For 12 point defects in crystals that contain silver I computed the substitution energy and maximum gap near the Fermi level using r2SCAN as implemented in VASP. The values are collected below.

| crystal | crystal structure | defect | substitution energy (eV) | max. gap near the Fermi level (eV) |
|---|---|---|---|---|
| CdAg2SiS4 | Pmn2_1 | Sb-doped, cell of 32 atoms | 2.65 | 0.7 |
| AgCSN | Pnnm | Bi-doped, cell of 32 atoms | 2.09 | 1.7 |
| Ga2Ag2TeS3 | C2 | Ge-doped, cell of 32 atoms | 2.01 | 0.7 |
| In5AgSe4S4 | P-42m | P-doped, cell of 28 atoms | 1.73 | 0.3 |
| Mg2AlAgTe4 | I-42m | Cd-doped, cell of 40 atoms | 1.26 | 2.2 |
| Mg2InAgTe4 | I-42m | Cd-doped, cell of 40 atoms | 0.92 | 1.6 |
| AlAgTe2 | I-42d | Cl-doped, cell of 32 atoms | 0.82 | 1.4 |
| Ag2GeS3 | Cmc2_1 | B-doped, cell of 36 atoms | 0.59 | 1.0 |
| CrAgSe2 | R3m | Cu-doped, cell of 28 atoms | 0.23 | 0.4 |
| Cu2AgPS4 | I-42m | Mn-doped, cell of 32 atoms | 0.09 | 1.1 |
| InCd2AgS4 | I-42m | Ti-doped, cell of 40 atoms | -1.20 | 1.3 |
| MgInAg2F7 | Imma | Al-doped, cell of 44 atoms | -4.43 | 1.8 |

- The substitution energy ranges from -4.43 eV for Al-doped MgInAg2F7 to 2.65 eV for Sb-doped CdAg2SiS4.
- The maximum gap near the Fermi level and the substitution energy appear unrelated here.
- Averaged over the 4 crystals that contain indium, the substitution energy is -0.74 eV. For the rest it is 1.22 eV.

I treat the defects as neutral and give their energies for atoms exchanged with the pure elements.